**Defect formation energy and density of states near the Fermi level for a set of point defects in crystals that contain tin**

This table covers 8 point defects in crystals that contain tin. The columns give defect formation energy and density of states near the Fermi level, calculated with LDA using GPAW.

\begin{tabular}{lrrrr}
\hline
crystal & crystal structure & defect & defect formation energy (eV) & DOS within 0.4 eV of the Fermi level (states/eV per atom) \\
\hline
Si3Ge3Sn2C2 & R3m & Sn vacancy (4-fold site), cell of 29 atoms & -0.707 & 0.209 \\
Ta3SnS6 & P6\_3/mcm & Ta-on-Sn antisite, cell of 40 atoms & -0.501 & 0.289 \\
SrAg2Sn2 & I4/mmm & Sr-on-Sn antisite, cell of 25 atoms & 0.907 & 0.346 \\
Ge3Sn & P3m1 & Ge vacancy (next to 4 Ge), cell of 35 atoms & 1.123 & 0.205 \\
SiSn & Cm & Sn vacancy (site 3 of 4), cell of 31 atoms & 1.333 & 0.201 \\
CaCdSn & P-62m & Sn vacancy (next to 3 Ca and 6 Cd), cell of 26 atoms & 1.569 & 0.267 \\
Si3Ge4Sn & P3m1 & Sn interstitial, cell of 33 atoms & 1.712 & 0.150 \\
SiGe10Sn & Pm & Ge interstitial, cell of 25 atoms & 2.653 & 0.194 \\
\hline
\end{tabular}

The Ge interstitial in SiGe10Sn has the highest defect formation energy in the table, at 2.653 eV. The Sn vacancy in Si3Ge3Sn2C2 has the lowest, at −0.707 eV. The defect formation energy and the density of states near the Fermi level tend to move in opposite directions. The Sr-on-Sn antisite in SrAg2Sn2 and the Sn vacancy in Si3Ge3Sn2C2 go against the tendency. The defect formation energy is higher for the Sr-on-Sn antisite in SrAg2Sn2, at 0.907 eV against −0.707 eV. Its density of states near the Fermi level is still higher, at 0.346 states/eV per atom against 0.209 states/eV per atom. The Sn vacancy in CaCdSn likewise runs against the tendency when compared with the Ge vacancy in Ge3Sn. The defect formation energy of the Sn vacancy in CaCdSn is 1.569 eV, which is higher than the 1.123 eV of the Ge vacancy in Ge3Sn. Its density of states near the Fermi level, however, is 0.267 states/eV per atom and thus higher than 0.205 states/eV per atom.

The defect energies refer to the pure elements as the source and sink of atoms. The defects carry no charge.